# Maximum atomic spin moment and distance to the site's neighbours of point defects in crystals that contain gallium

This table gives calculated values of the maximum atomic spin moment and distance to the site's neighbours for 9 point defects in crystals that contain gallium, obtained with PBE in Quantum ESPRESSO 7.5.

```
crystal     crystal structure                      defect  max. spin moment of an atom (μB)  mean distance to neighbours (Å)
GaCuO2               P6_3/mmc  Ni-doped, cell of 32 atoms                             0.623                             1.88
GaIn3O6                    R3                     8.33% P                             0.441                             2.65
Al5GaN6                  P3m1                     5.56% C                             0.344                             1.97
AlGaIn2N4                 I-4  Cd-doped, cell of 32 atoms                             0.146                             2.25
GaIn3Se2S2                 Pm  Ge-doped, cell of 32 atoms                             0.122                             2.61
LaGaO3                   R-3c  Zn-doped, cell of 30 atoms                             0.116                             2.05
ScGaIn2O6                  R3  Cd-doped, cell of 40 atoms                             0.106                             2.27
Ga2O3                    R-3c  Zn-doped, cell of 40 atoms                             0.101                             2.10
GaAl3N4                    Pm   O-doped, cell of 32 atoms                             0.098                             2.03
```

GaIn3O6 with 8.33% P has the largest distance to the site's neighbours in the table (2.65 Å). The smallest distance to the site's neighbours is found for Ni-doped GaCuO2 (1.88 Å). Here the distance to the site's neighbours and the maximum atomic spin moment do not vary together in any recognizable way.